### Table of mean nearest-neighbour distance and formation energy for crystals of space group C2/m that contain molybdenum

The table below lists the mean nearest-neighbour distance and formation energy of 8 crystals of space group C2/m that contain molybdenum, as I calculated them with PET-MAD-S 1.6 in UPET 0.3.1.

```
crystal    mean nearest-neighbour distance (Å)  formation energy (eV/atom)
W6Mo                                    2.7406                        0.00
Ti3Mo5                                  2.6850                       −0.12
TiMoN2                                  2.1447                       −1.15
ZrHfMo2C4                               2.1935                       −0.55
TaMoC2                                  2.1532                       −0.33
NbMo3N4                                 2.1697                       −0.68
MoP2                                    2.3996                       −0.53
WMo                                     2.7377                        0.00
```

Where the mean nearest-neighbour distance is larger, the formation energy tends to be higher too. The tendency does not hold for ZrHfMo2C4 and TaMoC2. The mean nearest-neighbour distance of ZrHfMo2C4 is larger (2.1935 Å against 2.1532 Å), but its formation energy (−0.55 eV/atom) is lower than that of TaMoC2 (−0.33 eV/atom). The crystals TiMoN2 and TaMoC2 have nearly the same mean nearest-neighbour distance (2.1447 Å and 2.1532 Å), but their formation energy differs clearly: −1.15 eV/atom against −0.33 eV/atom.